### Crystals of space group I422: c-axis Drude plasma energy, mean nearest-neighbour distance, density and basal-plane product of resistivity and mean free path

Calculated c-axis Drude plasma energy, mean nearest-neighbour distance, density and basal-plane product of resistivity and mean free path are tabulated for 6 crystals of space group I422. Calculations were done with PBEsol in the unnamed code.

```
crystal  c-axis Drude plasma energy (eV)  mean nearest-neighbour distance (Å)  density (g/cm³)  basal-plane product of resistivity and mean free path (×10⁻¹⁶ Ω m²)
Al4CuRh                             5.33                               2.5372              5.1                                                                 8.92
Al4CuRu                             4.30                               2.5421              5.0                                                                 8.00
Al4CuIr                             4.88                               2.5444              6.7                                                                10.14
CuPt4Ir                             4.63                               2.5468             19.1                                                                18.44
Al4CuPt                             6.30                               2.5599              6.7                                                                 9.38
Ga4CuIr                             5.14                               2.5706              9.7                                                                 9.63
```

The largest mean nearest-neighbour distance is found for Ga4CuIr (2.5706 Å), the smallest for Al4CuRh (2.5372 Å). A larger mean nearest-neighbour distance mostly goes with a higher density here. The trend is not followed by Al4CuRu and Al4CuRh. The mean nearest-neighbour distance of Al4CuRu is larger (2.5421 Å, against 2.5372 Å for Al4CuRh), while the density of Al4CuRu, at 5.0 g/cm³, is lower than the 5.1 g/cm³ of Al4CuRh.